### Calculated elastic constant C13, density of states near the Fermi level and elastic constant C44 of crystals that contain oxygen

For this report, the elastic constant C13, density of states near the Fermi level and elastic constant C44 of 6 crystals that contain oxygen were calculated with optB88-vdW using SIESTA, and the results are collected in the following table.

```
crystal            C13 (GPa)  DOS within 0.2 eV of the Fermi level (states/eV per atom)  C44 (GPa)
ReTcO6 (P4/mmm)         50.8                                                        0.3         65
IrO2 (rutile)          195.9                                                        0.5        100
SrZnO2 (P4/mmm)         28.3                                                        0.1         39
CuSnO2 (P4mm)           23.9                                                        0.4          5
Rb2Sn2O5 (P4/mmm)       35.3                                                        0.2         31
SrCuO2 (P4/mmm)         43.0                                                        0.2         54
```

In most cases, the crystals with a higher elastic constant C13 are also the ones whose elastic constant C44 is higher, so the two properties tend to rise together. An example that breaks the trend is Rb2Sn2O5, whose elastic constant C13 of 35.3 GPa is higher than the 28.3 GPa of SrZnO2, but whose elastic constant C44 of 31 GPa is lower than the 39 GPa of SrZnO2. At 100 GPa, the elastic constant C44 of IrO2 is the highest in the table, whereas CuSnO2 has the lowest elastic constant C44, with 5 GPa.